# Maximum shift of a host atom, outward shift of the neighbours and defect formation energy of point defects in crystals that contain rubidium

We calculated the maximum shift of a host atom, outward shift of the neighbours and defect formation energy of 11 point defects in crystals that contain rubidium with MACE-MPA-0, using MACE 0.3.16. The results are listed below.

```
crystal    crystal structure                               defect  max. shift of a host atom (Å)  mean outward shift of neighbours (Å)  defect formation energy (eV)
CsRbGa2S4                 C2         Rb vacancy, cell of 31 atoms                          0.444                                  0.13                         2.366
RbKIBr                P4/mmm         Br vacancy, cell of 31 atoms                          0.380                                  0.23                         3.335
CsRbH2                  R-3m         Rb vacancy, cell of 27 atoms                          0.294                                  0.28                         1.125
RbLi6BiO6               R-3m          O vacancy, cell of 27 atoms                          0.398                                  0.25                         2.792
RbFeTe2                 C2/c         Te vacancy, cell of 31 atoms                          0.587                                  0.56                         1.258
RbMgBO3             P6_3/mmc         Mg vacancy, cell of 35 atoms                          0.568                                  0.51                         4.286
Rb3AuO2                 R-3c          O vacancy, cell of 23 atoms                          1.357                                 -1.36                         3.296
Rb2PtBr6               Fm-3m         Pt vacancy, cell of 35 atoms                          0.651                                  0.65                         3.976
RbNbO3                  Amm2         Rb vacancy, cell of 29 atoms                          0.123                                  0.01                         3.335
Cs2RbI3               I4/mmm  Cs-on-Rb antisite, cell of 30 atoms                          0.101                                  0.09                        -0.120
RbTmS2                  R-3m         Tm vacancy, cell of 27 atoms                          0.288                                  0.27                         9.100
```

The outward shift of the neighbours does not follow the defect formation energy in any clear way here. The 3 crystals that contain caesium have a mean defect formation energy of 1.124 eV, the others a mean of 3.922 eV.